Calculations with r2SCAN in the unnamed plane-wave code supply the density of states near the Fermi level and volume per atom of the 9 crystals that contain carbon gathered in the following table. Mean atomic masses are taken from the formula rather than from the calculations.

| crystal | DOS within 0.2 eV of the Fermi level (states/eV per atom) | volume per atom (Å³) | mean atomic mass (u) |
|---|---|---|---|
| Ti2Ta2CN (P3m1) | 0.6 | 13.16 | 80.61 |
| ZrTa2C3 (I4/mmm) | 0.3 | 11.68 | 81.53 |
| Ti2MoCN2 (I4mm) | 0.4 | 9.89 | 38.62 |
| HfTiCN (R-3m) | 0.3 | 10.98 | 63.09 |
| Zr2RuC (P6_3/mmc) | 0.7 | 15.61 | 73.88 |
| Zr3CN2 (P-3m1) | 0.3 | 12.41 | 52.28 |
| LaB3C3 (R3m) | 0.2 | 10.04 | 29.62 |
| TiWPC (R3m) | 0.5 | 12.73 | 68.67 |
| SiPb5C2 (P3m1) | 0.5 | 23.36 | 136.01 |

With 0.7 states/eV per atom, Zr2RuC has the highest density of states near the Fermi level in the table, and LaB3C3 has the lowest, at 0.2 states/eV per atom. As a rule, the density of states near the Fermi level tends to be higher where the volume per atom is larger. An exception appears with ZrTa2C3 and Ti2MoCN2. Although ZrTa2C3 has the larger volume per atom (11.68 Å³ against 9.89 Å³), its density of states near the Fermi level of 0.3 states/eV per atom is lower than the 0.4 states/eV per atom of Ti2MoCN2. Despite almost equal volumes per atom, 9.89 Å³ for Ti2MoCN2 and 10.04 Å³ for LaB3C3, the two differ clearly in density of states near the Fermi level: 0.4 states/eV per atom against 0.2 states/eV per atom.